Calculated formation energy and lattice parameter a of crystals of space group P4/nmm

For 9 crystals of space group P4/nmm, the formation energy and lattice parameter a given below were calculated with r2SCAN+D3(BJ) using the unnamed plane-wave code.

```
crystal    formation energy (eV/atom)  a (Å)
HfCd                          −0.1017   3.03
V2Se                          −0.5204   3.13
TiNbSe                        −0.8736   3.34
CaGaN                         −0.9167   3.54
CaGaC                          0.2378   3.62
ZnHgSn2O4                     −1.0224   3.81
LaBiS2O                       −2.0298   4.03
ThPt2Ge2                      −0.9985   4.36
LaTe2                         −1.6455   4.55
```

- The lattice parameter a ranges from 3.03 Å for HfCd to 4.55 Å for LaTe2.
- Where the formation energy is higher, the lattice parameter a is usually smaller.
- CaGaC has a higher formation energy than V2Se (0.2378 eV/atom against −0.5204 eV/atom), yet its lattice parameter a is larger, at 3.62 Å against 3.13 Å.